### Calculated distance to the site's neighbours and change in volume per atom for point defects in crystals that contain aluminium

The table lists distance to the site's neighbours and change in volume per atom for 14 point defects in crystals that contain aluminium, calculated with PBEsol in GPAW.

| crystal | crystal structure | defect | mean distance to neighbours (Å) | change in volume (%) |
|---|---|---|---|---|
| CrAlMo | I4mm | 20% Si | 2.7820 | −1.7 |
| AlIn2Sb2As | P3m1 | 25% Cd | 2.6789 | −0.8 |
| AlInCu2O4 | P-6m2 | 16.7% Si | 1.8942 | 0.0 |
| ScAl2Ga3As6 | P31m | Ti-doped, cell of 36 atoms | 2.4669 | 0.6 |
| AlF3 | R-3c | Ga-doped, cell of 32 atoms | 1.9054 | 0.7 |
| Ti6AlGaC2 | P4/mmm | 8.33% Mg | 2.0689 | 0.7 |
| ZnAl2Ga2Pt | R3m | 12.5% Cd | 2.6408 | 1.1 |
| GaAlAs2 | R3m | In-doped, cell of 28 atoms | 2.6001 | 1.4 |
| Al5Cu | P-3m1 | Au-doped, cell of 24 atoms | 2.7500 | 1.6 |
| Sr3AlO4F | I4/mcm | Ge-doped, cell of 36 atoms | 1.9059 | 1.8 |
| AlBAsN | Cm | 25% Sn, −1.5% biaxial strain in the (10-10) plane | 2.1815 | 1.8 |
| Al3Ga4As7 | R3m | Pb-doped, cell of 42 atoms | 2.7312 | 2.1 |
| Al5Ni2 | P6_3/mmc | Pt-doped, cell of 28 atoms | 2.5483 | 2.5 |
| Al2Cu | I4/mcm | 12.5% Ti | 2.6251 | 2.9 |

The largest distance to the site's neighbours in the table belongs to CrAlMo with 20% Si, at 2.7820 Å. At the other end is AlInCu2O4 with 16.7% Si, with 1.8942 Å. We see no clear relation between the distance to the site's neighbours and the change in volume per atom here. The distance to the site's neighbours hardly differs between CrAlMo with 20% Si and Au-doped Al5Cu, at 2.7820 Å and 2.7500 Å, while the change in volume per atom is −1.7 % for CrAlMo with 20% Si and 1.6 % for Au-doped Al5Cu.